We report the band gaps of 9 crystals of space group I-42m, calculated at the HSE06@PBE level with GPAW. Before the calculations, the structures were relaxed using PBE. Unlike the other columns, the mean atomic mass follows from the composition.

```
crystal,band gap (eV),mean atomic mass (u)
ZnBe3O4,6.2,19.6
In2CdSe4,1.5,94.0
LaAl2BiO6,3.9,49.8
CaIn2Se4,1.8,83.7
NaLaHf2O6,6.0,61.5
NaAg2SbS4,1.7,61.1
Al2GaInN4,2.9,36.8
Tl2CdSnTe4,0.9,143.8
Li3AsTe4,1.1,75.8
```

The band gap ranges from 0.9 eV for Tl2CdSnTe4 to 6.2 eV for ZnBe3O4. As a general tendency, the mean atomic mass is lower in crystals whose band gap is larger. NaLaHf2O6 and Al2GaInN4 go against this trend: NaLaHf2O6 has the larger band gap of the two (6.0 eV against 2.9 eV), yet its mean atomic mass is higher (61.5 u against 36.8 u). The mean band gap comes to 5.4 eV across the 3 crystals that contain oxygen, and to 1.6 eV across the others.